## Crystals that contain copper: density, Fermi velocity and mean nearest-neighbour distance

We ran LDA calculations in GPAW on 8 crystals that contain copper, and the table shows the resulting density, Fermi velocity and mean nearest-neighbour distance. While the other values are calculated, the mean atomic mass is read off from the composition given by the formula.

```
crystal   structure  mean atomic mass (u)  density (g/cm³)  mean Fermi velocity (×10⁵ m/s)  mean nearest-neighbour distance (Å)
ZrInCu2     Heusler                  83.3             8.98                           7.025                                 2.71
Cu3Sn         P-6m2                  77.3             8.83                           7.777                                 2.50
NiCu           P3m1                  61.1             9.70                           2.501                                 2.43
InCu3         P-3m1                  76.4             9.20                           8.578                                 2.53
GaCuS2       P4/mmm                  49.3             5.48                           7.312                                 2.44
CuO        P4_2/mmc                  39.8             6.37                           2.990                                 1.91
InCu2        P6/mmm                  80.6             9.53                          11.539                                 2.54
CoCuPdSn       P3m1                  86.9             9.42                           1.662                                 2.41
```

InCu2 shows the highest Fermi velocity in this set, 11.539 ×10⁵ m/s, and CoCuPdSn the lowest, 1.662 ×10⁵ m/s. There is a general tendency for the Fermi velocity to be higher in crystals whose mean nearest-neighbour distance is larger, with some exceptions.

The tendency does not hold for ZrInCu2 and Cu3Sn. Although the mean nearest-neighbour distance of ZrInCu2 is larger (2.71 Å against 2.50 Å), its Fermi velocity is lower than that of Cu3Sn (7.025 ×10⁵ m/s against 7.777 ×10⁵ m/s). If we separate out the 3 crystals that contain indium, their mean Fermi velocity is 9.047 ×10⁵ m/s, against 4.448 ×10⁵ m/s for the remainder of the table. NiCu and GaCuS2 have nearly the same mean nearest-neighbour distance, 2.43 Å and 2.44 Å, yet their Fermi velocity differs clearly, at 2.501 ×10⁵ m/s and 7.312 ×10⁵ m/s.